The table below gives band gap and lattice parameter a for 9 crystals of space group Pmn2_1 that contain oxygen, calculated with rev-vdW-DF2 using VASP.

| crystal | band gap (eV) | a (Å) |
|---|---|---|
| MoTeO6 | 0.00 | 3.779 |
| CrTeO6 | 0.00 | 3.751 |
| WMoO6 | 1.23 | 3.739 |
| PbO | 1.71 | 3.528 |
| SnPbO2 | 1.45 | 3.473 |
| SnO | 1.43 | 3.365 |
| MoSeO6 | 0.00 | 3.307 |
| MoSO6 | 0.00 | 3.082 |
| GeO | 1.22 | 3.018 |

Of the crystals in the table, 4 contain molybdenum. Their band gap averages 0.31 eV, while the other crystals average 1.16 eV. Within this set, there is no clear link between band gap and lattice parameter a.